Electron affinity, band gap and ionisation energy of films that contain indium

Each row gives electron affinity, band gap and ionisation energy for one of 13 films that contain indium. The values come from r2SCAN calculations in VASP 6.6.1. The crystal structures were relaxed beforehand with PBEsol.

<table>
<tr><th>crystal</th><th>crystal structure</th><th>film</th><th>electron affinity (eV)</th><th>band gap (eV)</th><th>ionisation energy (eV)</th></tr>
<tr><td>AlGaInN3(100)</td><td>C2/m</td><td>7.5 Å</td><td>6.343</td><td>0.2</td><td>6.5</td></tr>
<tr><td>AlGaInSb3(010)</td><td>Cm</td><td>6.6 Å</td><td>4.663</td><td>0.2</td><td>4.9</td></tr>
<tr><td>Al2In3Sb4As(11-20)</td><td>R3m</td><td>6.7 Å</td><td>4.643</td><td>0.4</td><td>5.0</td></tr>
<tr><td>In5SbAs4(100)</td><td>I-4m2</td><td>6.6 Å</td><td>4.470</td><td>0.4</td><td>4.9</td></tr>
<tr><td>In3Sb2P(010)</td><td>Imm2</td><td>20.1 Å</td><td>4.205</td><td>0.6</td><td>4.8</td></tr>
<tr><td>AlInAsP(11-20)</td><td>R3m</td><td>10.2 Å</td><td>4.284</td><td>1.2</td><td>5.5</td></tr>
<tr><td>AlGaInAs3(100)</td><td>Imm2</td><td>8.2 Å</td><td>4.008</td><td>1.2</td><td>5.2</td></tr>
<tr><td>Ga2In2SbAs3(11-20)</td><td>R3m</td><td>8.5 Å</td><td>3.812</td><td>1.3</td><td>5.1</td></tr>
<tr><td>GaInBiAs(11-20)</td><td>R3m</td><td>4.4 Å</td><td>3.589</td><td>1.3</td><td>4.9</td></tr>
<tr><td>Ga2In3As2P3(11-20)</td><td>R3m</td><td>8.2 Å</td><td>3.898</td><td>1.5</td><td>5.4</td></tr>
<tr><td>ScAl2InN4(010)</td><td>–</td><td>12 Å, Sc at the surface</td><td>2.075</td><td>1.6</td><td>3.7</td></tr>
<tr><td>Y2Al5In3N10(11-20)</td><td>–</td><td>8 Å, Y at the surface</td><td>1.867</td><td>1.8</td><td>3.7</td></tr>
<tr><td>TaInO4(010)</td><td>P2/c</td><td>17.4 Å</td><td>3.545</td><td>3.8</td><td>7.3</td></tr>
</table>

The electron affinity and the band gap tend to move in opposite directions in this table. Compare Ga2In3As2P3(11-20) with GaInBiAs(11-20). The electron affinity is 3.898 eV for Ga2In3As2P3(11-20) and 3.589 eV for GaInBiAs(11-20). The band gap is 1.5 eV for Ga2In3As2P3(11-20) and 1.3 eV for GaInBiAs(11-20), so Ga2In3As2P3(11-20) has the larger band gap despite its larger electron affinity. The electron affinity ranges from 1.867 eV for Y2Al5In3N10(11-20) to 6.343 eV for AlGaInN3(100). With 3.589 eV and 3.545 eV, the electron affinities of GaInBiAs(11-20) and TaInO4(010) nearly match. Their band gaps, 1.3 eV and 3.8 eV, do not.